This table holds calculated values of the mean nearest-neighbour distance, longitudinal speed of sound, elastic constant C11 and Poisson's ratio for 9 crystals that contain sodium. The calculations were done in GPAW 26.7.0 at the r2SCAN level.

\begin{tabular}{lrrrr}
\hline
crystal & mean nearest-neighbour distance (Å) & longitudinal speed of sound (km/s) & C11 (GPa) & Poisson's ratio \\
\hline
NaTiAs (P4/nmm) & 2.7426 & 4.601 & 89.7 & 0.2879 \\
NaSnP (P6\_3mc) & 2.7224 & 4.122 & 88.0 & 0.2375 \\
NaGaS2 (I-42d) & 2.4125 & 4.402 & 83.0 & 0.3560 \\
NaLi2As (Heusler) & 2.7770 & 5.119 & 66.4 & 0.1990 \\
NaPb (P4/mmm) & 3.3303 & 2.669 & 56.9 & 0.2695 \\
Rb2NaYCl6 (Fm-3m) & 2.8497 & 3.779 & 48.9 & 0.2689 \\
Na3Sb (P6\_3/mmc) & 3.1179 & 3.824 & 46.1 & 0.2314 \\
Cs2NaInCl6 (Fm-3m) & 2.7905 & 3.460 & 45.5 & 0.2565 \\
CsNa2Bi (Heusler) & 3.5549 & 2.470 & 35.9 & 0.2841 \\
\hline
\end{tabular}

The largest mean nearest-neighbour distance in the table belongs to CsNa2Bi (3.5549 Å). The smallest mean nearest-neighbour distance belongs to NaGaS2 (2.4125 Å). There is a general tendency for the mean nearest-neighbour distance to be smaller in crystals whose longitudinal speed of sound is higher. Not every pair follows this. Although NaLi2As has a higher longitudinal speed of sound than NaSnP (5.119 km/s against 4.122 km/s), its mean nearest-neighbour distance is larger (2.7770 Å against 2.7224 Å).